Calculated values of formation energy and mean nearest-neighbour distance for crystals that contain lead

We calculated the formation energy and mean nearest-neighbour distance of 9 crystals that contain lead with rSCAN, running VASP, and the values are set out in the table below.

| crystal | formation energy (eV/atom) | mean nearest-neighbour distance (Å) |
|---|---|---|
| MnCo2Pb (Heusler) | 0.1493 | 2.62 |
| PbSb (I-4m2) | 0.0415 | 3.21 |
| MgPbP2 (I-42d) | -0.2188 | 2.56 |
| TlPbI3 (cubic perovskite) | -0.7567 | 3.39 |
| ZrSnPb2O6 (Fm-3m) | -2.1803 | 2.22 |
| Ba4PbO5 (I4/m) | -2.4779 | 2.69 |
| Sc2SnPbO6 (R-3) | -2.6288 | 2.09 |
| ZrTiPb2O6 (I4mm) | -2.6925 | 2.04 |
| HfTiPb2O6 (R3m) | -2.7423 | 2.05 |

As a tendency, the mean nearest-neighbour distance increased along with the formation energy across the table. An exception was found in MnCo2Pb and TlPbI3. Although the formation energy was higher for MnCo2Pb (0.1493 eV/atom) than for TlPbI3 (-0.7567 eV/atom), the mean nearest-neighbour distance of MnCo2Pb was smaller: 2.62 Å against 3.39 Å. Among the crystals of the table, TlPbI3 had the largest mean nearest-neighbour distance, at 3.39 Å, and ZrTiPb2O6 the smallest, at 2.04 Å.